This table holds the distance to the site's neighbours and change in volume per atom of 14 point defects in crystals that contain tin. The numbers come from PBE calculations run in GPAW.

| crystal | crystal structure | defect | mean distance to neighbours (Å) | change in volume (%) |
|---|---|---|---|---|
| GeSnO4 | Cmmm | Bi-doped, cell of 24 atoms | 2.18 | 6.74 |
| GeSn2C | P3m1 | Bi-doped, cell of 36 atoms | 2.85 | 2.26 |
| SnPbSeS | Pmm2 | Bi-doped, cell of 32 atoms | 3.14 | 1.88 |
| SiGe2Sn | P-4m2 | 25% Ga | 2.49 | 1.13 |
| Si8GeSn | R3m | Bi-doped, cell of 40 atoms | 2.66 | 0.28 |
| Si2GeSn | P3m1 | Sb-doped, cell of 32 atoms | 2.70 | 0.24 |
| Si3Sn2C5 | P3m1 | N-doped, cell of 30 atoms | 2.00 | −0.20 |
| SnC | rock salt | Li-doped, cell of 32 atoms | 2.51 | −1.10 |
| Ge5Sn3 | P3m1 | 20% P | 2.51 | −1.78 |
| SnPb2S3 | P2_1/m | Cu-doped, cell of 24 atoms | 2.80 | −2.16 |
| SiGe4Sn | P3m1 | N-doped, cell of 36 atoms | 2.14 | −2.57 |
| Si8Ge3Sn | P3m1 | B-doped, cell of 36 atoms | 2.11 | −2.66 |
| ScSnSe2I | I-4m2 | Al-doped, cell of 25 atoms | 2.78 | −3.63 |
| ZnSnTe2 | Pm | 25% Ag | 3.35 | −5.48 |

We find no clear link between distance to the site's neighbours and change in volume per atom in this data. Similar distance to the site's neighbours does not mean similar change in volume per atom. Bi-doped GeSnO4 has 2.18 Å and N-doped SiGe4Sn has 2.14 Å. But the change in volume per atom is 6.74 % for Bi-doped GeSnO4 and −2.57 % for N-doped SiGe4Sn. The change in volume per atom spans from −5.48 % for ZnSnTe2 with 25% Ag to 6.74 % for Bi-doped GeSnO4.